## Calculated band gaps for crystals that contain oxygen

For this table we calculated the band gaps of 10 crystals that contain oxygen, using optB88-vdW as implemented in VASP. The geometries going into these calculations come from a prior relaxation with PBE. The mean atomic mass column needs no calculation of its own, since the formula fixes it.

| crystal | band gap (eV) | mean atomic mass (u) |
|---|---|---|
| Sr2HfSnO6 (Fm-3m) | 3.8 | 56.84 |
| SrCaZr2O6 (P4/mmm) | 3.4 | 40.61 |
| SiGeSnO6 (P2) | 2.7 | 35.05 |
| ZrSnPb2O6 (Pmm2) | 2.3 | 72.03 |
| KTaO3 (cubic perovskite) | 2.1 | 53.61 |
| Ti2SnPb3O9 (P4/mmm) | 1.8 | 65.34 |
| TiWO5 (Pmn2_1) | 1.1 | 44.53 |
| In2O3 (Pbca) | 0.9 | 55.53 |
| Sr2NiIrO6 (I4/m) | 0.0 | 52.21 |
| NaLaRu2O6 (P4/mmm) | 0.0 | 46.00 |

The 4 crystals that contain tin have a mean band gap of 2.6 eV. The others average 1.2 eV. The mean atomic mass does not follow the band gap in any obvious pattern within this set.